Below are maximum shift of a host atom and defect formation energy of 9 titanium interstitials, calculated with PET-MAD-S 1.6 using UPET 0.3.1.

<table>
<tr><th>crystal</th><th>crystal structure</th><th>defect</th><th>max. shift of a host atom (Å)</th><th>defect formation energy (eV)</th></tr>
<tr><td>ZrTiInC</td><td>P-6m2</td><td>Ti interstitial, cell of 33 atoms</td><td>1.940</td><td>3.8</td></tr>
<tr><td>Ti3Ag</td><td>P6_3/mmc</td><td>Ti interstitial, cell of 25 atoms</td><td>1.932</td><td>0.4</td></tr>
<tr><td>TiNbAlC</td><td>P-3m1</td><td>Ti interstitial, cell of 33 atoms</td><td>1.753</td><td>2.7</td></tr>
<tr><td>Ti3MoN2</td><td>Imm2</td><td>Ti interstitial, −3% biaxial strain in the (001) plane, cell of 31 atoms</td><td>1.259</td><td>4.0</td></tr>
<tr><td>Ti2N</td><td>I4_1/amd</td><td>Ti interstitial, cell of 31 atoms</td><td>1.057</td><td>4.5</td></tr>
<tr><td>HfTiSi2</td><td>Pmc2_1</td><td>Ti interstitial, cell of 33 atoms</td><td>1.049</td><td>4.4</td></tr>
<tr><td>TiSiC2</td><td>R3m</td><td>Ti interstitial, cell of 29 atoms</td><td>0.755</td><td>2.0</td></tr>
<tr><td>Ba2TiNbO6</td><td>P4/mmm</td><td>Ti interstitial, cell of 31 atoms</td><td>0.486</td><td>4.7</td></tr>
<tr><td>Ti5Ge3</td><td>P6_3/mcm</td><td>Ti interstitial, cell of 33 atoms</td><td>0.250</td><td>2.5</td></tr>
</table>

Of all entries, the Ti interstitial in ZrTiInC has the largest maximum shift of a host atom (1.940 Å) and the Ti interstitial in Ti5Ge3 the smallest (0.250 Å). Sorting the table by maximum shift of a host atom leaves the defect formation energy without any clear pattern. The defects are neutral, and their energies are for atoms exchanged with the pure elements.